**Summary of volume per atom, effective hole mass and band gap for crystals that contain selenium**

Below are the volume per atom, effective hole mass and band gap of 15 crystals that contain selenium, as calculated using vdW-DF-cx in SIESTA 5.4.2. The mean atomic mass is derived from the formula, not from the calculations.

```
crystal,structure,volume per atom (Å³),hole mass (mₑ),band gap (eV),mean atomic mass (u)
Ba3SiSe,P3m1,37.80,0.603,0.50,104
Mg2Cd3Te4Se,R3m,32.74,0.273,0.71,98
CsYHgSe3,Cmcm,30.36,0.427,1.54,110
In4TeSeS2,Cm,29.92,0.182,0.46,91
Ga4TeSe3,P3m1,26.67,0.157,0.48,80
Na5InSe2S2,P2_1,25.19,0.605,1.72,45
ZnHgSeS,R3m,24.57,0.104,0.32,94
MgZn3Se4,P3m1,24.39,0.314,1.51,67
ZnCdSeS,R3m,24.22,0.261,1.23,72
Mg5SeS4,R3m,24.12,0.750,2.85,33
ZrSe2,P4_2/nmc,23.87,0.275,0.49,83
Mg3Zn4Se4S3,Imm2,23.44,0.443,1.93,53
MgZnSeS,R3m,23.35,0.346,2.01,50
LaYAl2Se6,R32,23.28,0.298,0.73,76
Zn4TeSe2S,Pmm2,23.14,0.266,1.22,72
```

Of the crystals listed, Mg5SeS4 has the largest effective hole mass (0.750 mₑ) and ZnHgSeS the smallest (0.104 mₑ). On the whole, crystals with a larger band gap also have a larger effective hole mass. MgZn3Se4 and Ba3SiSe are an exception: the band gap of MgZn3Se4 is larger (1.51 eV against 0.50 eV), but its effective hole mass of 0.314 mₑ is smaller than that of Ba3SiSe (0.603 mₑ).

These results say nothing about whether every crystal listed can be synthesised. Some are known only from calculation.